For 6 films that contain lithium we calculated the band gap and ionisation energy with PBE, using VASP 6.6.1. The results are collected in the table below. Before these calculations, all structures had been relaxed with LDA.

```
crystal          crystal structure    film  band gap (eV)  ionisation energy (eV)
LiF(001)                 rock salt   5.9 Å          6.861                    7.63
Li2LuCl5(100)                 I4/m   8.1 Å          3.656                    7.49
LiNbO3(11-20)                  R3c  10.1 Å          3.167                    6.95
LiAsO3(11-20)                  R-3   9.6 Å          2.953                    7.44
Li2Bi2Se3S(100)               Imm2  14.0 Å          0.770                    4.79
LiZrSiP(100)                P4/nmm   3.5 Å          0.383                    3.74
```

The table shows a positive tendency between band gap and ionisation energy. A larger band gap mostly comes with a higher ionisation energy. LiNbO3(11-20) and LiAsO3(11-20) go against this tendency. The band gap of LiNbO3(11-20) (3.167 eV) is larger than that of LiAsO3(11-20) (2.953 eV), yet its ionisation energy (6.95 eV) is lower than the ionisation energy of LiAsO3(11-20) (7.44 eV). The ionisation energy spans a range from 3.74 eV for LiZrSiP(100) up to 7.63 eV for LiF(001).